Below you'll find maximum shift of a host atom, defect formation energy and outward shift of the neighbours for 9 silicon vacancies. These are calculated values. I used MACE with MACE-MPA-0.

```
crystal,crystal structure,defect,max. shift of a host atom (Å),defect formation energy (eV),mean outward shift of neighbours (Å)
Si4GeC3,P-43m,"Si vacancy, cell of 31 atoms",1.71,0.719,-0.417
CoNi3Si8,Cmmm,"Si vacancy (next to 4 Ni), cell of 23 atoms",0.05,1.012,0.038
Si4Ge3C,Amm2,"Si vacancy (next to 2 C), cell of 31 atoms",0.63,1.331,0.625
Si9Ge,R3m,"Si vacancy (site 9 of 9), cell of 29 atoms",0.33,2.109,-0.314
Si8Ge3Sn,Cm,"Si vacancy (site 4 of 8), cell of 23 atoms",0.31,2.334,-0.173
WMoSi3Ge,P4mm,"Si vacancy (next to 1 Ge, 1 Mo, 4 Si and 4 W), cell of 23 atoms",0.11,2.399,-0.026
Si4Ge3,R3m,"Si vacancy (site 5 of 8), cell of 41 atoms",1.79,2.769,-0.538
Si3SnO8,Immm,"Si vacancy (6-fold site), cell of 35 atoms",0.31,12.956,0.152
Si3GeO8,Immm,"Si vacancy (site 1 of 2), cell of 35 atoms",0.13,13.238,0.115
```

Outward shift of the neighbours and defect formation energy don't seem related here. Neither one tells you much about the other. For the defects: they are neutral, and atoms go to or come from the pure elements.